### Calculated density of states near the Fermi level and Fermi velocity of crystals that contain scandium

The table below lists the density of states near the Fermi level and Fermi velocity of 12 crystals that contain scandium, calculated at the PBE level with VASP. Before these calculations, all structures had been relaxed using PBEsol. Unlike the other columns, the mean atomic mass is fixed by the formula and not calculated.

```
crystal             DOS within 0.2 eV of the Fermi level (states/eV per atom)  mean atomic mass (u)  mean Fermi velocity (×10⁵ m/s)
ScVH2 (Pmmm)                                                            0.552                    24                            2.58
ScCrH2 (Pmmm)                                                           0.411                    25                            3.31
ScCoH2 (Pmmm)                                                           0.560                    26                            3.05
CuScO2 (P4/mmm)                                                         0.287                    35                            5.36
MgSc2Al (Heusler)                                                       0.657                    35                            3.11
ScNbC2 (R-3m)                                                           0.158                    40                            5.41
ScCu (Cmcm)                                                             0.836                    54                            2.58
ScGe (Cmcm)                                                             0.504                    59                            4.40
ScAs (NiAs type)                                                        0.183                    60                            4.92
Sc3In (Cu3Au type)                                                      1.774                    62                            1.81
ScTaMnCo (P4mm)                                                         0.445                    85                            2.77
ScTe (NiAs type)                                                        0.768                    86                            3.45
```

On the whole, crystals with a higher density of states near the Fermi level have a lower Fermi velocity. Compare ScTe with ScTaMnCo: density of states near the Fermi level 0.768 states/eV per atom against 0.445 states/eV per atom, Fermi velocity 3.45 ×10⁵ m/s against 2.77 ×10⁵ m/s. Here the higher density of states near the Fermi level comes with a higher Fermi velocity, contrary to the tendency. The density of states near the Fermi level ranges from 0.158 states/eV per atom for ScNbC2 to 1.774 states/eV per atom for Sc3In.